Runs with PET-OMat-S in UPET 0.3.1 give the mean nearest-neighbour distance and formation energy of 14 crystals that contain sodium shown below. The atomic mass column needs no calculation. Each value derives from the formula.

| crystal | mean nearest-neighbour distance (Å) | mean atomic mass (u) | formation energy (eV/atom) |
|---|---|---|---|
| NaSi5 (P-42_1m) | 2.4248 | 27 | 0.1586 |
| NaVP2S7 (C2) | 2.1672 | 33 | -0.5342 |
| NaGaP2S7 (C2) | 2.1783 | 34 | -0.4486 |
| NaScNi4Si2 (P-6m2) | 2.4415 | 45 | -0.4327 |
| Na2InCuP2 (P-4m2) | 2.7276 | 48 | -0.2702 |
| Na3LiBr4 (P-43m) | 2.6909 | 49 | -1.6369 |
| NaAgCl2 (R-3m) | 2.8199 | 50 | -1.2557 |
| NaZnGe (P4/nmm) | 2.7817 | 54 | -0.1047 |
| NaLaS2 (R-3m) | 2.9271 | 57 | -1.8678 |
| NaCuBr2 (R-3m) | 2.7906 | 62 | -0.9028 |
| KNaTe (P4/nmm) | 3.2878 | 63 | -1.0137 |
| Na4PdPt (R-3m) | 2.9542 | 66 | 0.0479 |
| NaPd3 (I4/mmm) | 2.8300 | 86 | -0.0011 |
| NaEuInHg (P4/nmm) | 3.3101 | 123 | -0.3500 |

A higher mean atomic mass mostly goes with a larger mean nearest-neighbour distance. Compare NaPd3 with KNaTe: the mean atomic mass of NaPd3 is higher at 86 u (against 63 u), but its mean nearest-neighbour distance of 2.8300 Å is smaller than the 3.2878 Å of KNaTe. The mean nearest-neighbour distance ranges from 2.1672 Å for NaVP2S7 to 3.3101 Å for NaEuInHg.